**On the maximum atomic spin moments of crystals that contain manganese**

Calculations with PBEsol in SIESTA yield the maximum atomic spin moments for 11 crystals that contain manganese. These values make up the table. The column of mean atomic masses is taken from the formulas rather than computed.

| crystal | mean atomic mass (u) | max. spin moment of an atom (μB) |
|---|---|---|
| MnF2 (P4_2/mnm) | 30.98 | 4.7 |
| Mn2O3 (Ia-3) | 31.57 | 3.8 |
| MnAu (C2/m) | 125.95 | 3.8 |
| MnRuSn4 (I422) | 105.14 | 2.9 |
| MnCo5Pt2 (I4/mmm) | 92.47 | 2.9 |
| MnCo3 (R-3m) | 57.93 | 2.7 |
| Sr2MnGeO6 (P-3m1) | 39.88 | 2.6 |
| MnCoSn2 (Imm2) | 87.82 | 2.5 |
| MnGa (P2_13) | 62.33 | 2.2 |
| MnS2 (Pnnm) | 39.69 | 1.0 |
| HfMnZn (Ama2) | 99.60 | 0.0 |

The mean atomic mass and the maximum atomic spin moment show no clear relation in this table. Of all crystals in the table, MnF2 has the largest maximum atomic spin moment, at 4.7 μB. The smallest maximum atomic spin moment belongs to HfMnZn, at 0.0 μB.